The following table summarizes calculated outward shift of the neighbours, maximum shift of a host atom and defect formation energy for 10 point defects in crystals that contain tellurium. The calculations employed MACE-MPA-0 as implemented in MACE.

```
crystal     crystal structure                                                                 defect  mean outward shift of neighbours (Å)  max. shift of a host atom (Å)  defect formation energy (eV)
Sb2Te2Se                    –                             Te-on-Se antisite, sheet, cell of 35 atoms                                 0.030                            0.0                         0.114
WTe2                        –                                     W vacancy, sheet, cell of 35 atoms                                −0.103                            0.2                         0.141
PbTe                rock salt                                    Te-on-Pb antisite, cell of 32 atoms                                −0.127                            0.1                         0.665
CrGeTe3                     –                             Te-on-Cr antisite, sheet, cell of 30 atoms                                 0.265                            0.3                         1.176
BiSbTe3                     –            Te vacancy (next to 4 Bi and 2 Sb), sheet, cell of 19 atoms                                −0.115                            0.3                         1.380
Cd8Te6SeS                Pmm2                   Cd vacancy (next to 1 Se and 3 Te), cell of 31 atoms                                −0.198                            0.3                         1.511
ZnTe                    I-4m2  Te vacancy, +1.5% biaxial strain in the (001) plane, cell of 31 atoms                                −0.021                            1.0                         2.065
NiPtTe2                 P-3m1                                    Te-on-Pt antisite, cell of 36 atoms                                 0.121                            0.2                         2.249
BaAl4PbTe8               P422                                           Te vacancy, cell of 27 atoms                                −0.098                            0.4                         2.429
HfTe3                       –                                    Hf vacancy, sheet, cell of 31 atoms                                −0.069                            0.7                         3.554
```

The defect formation energy and the outward shift of the neighbours do not appear to be correlated in any systematic way for these crystals. Among the crystals considered, the Te-on-Cr antisite in CrGeTe3 has the largest outward shift of the neighbours (0.265 Å), while the Cd vacancy in Cd8Te6SeS has the smallest (−0.198 Å). The defects considered are neutral. Their energies are given for atoms exchanged with the pure elements.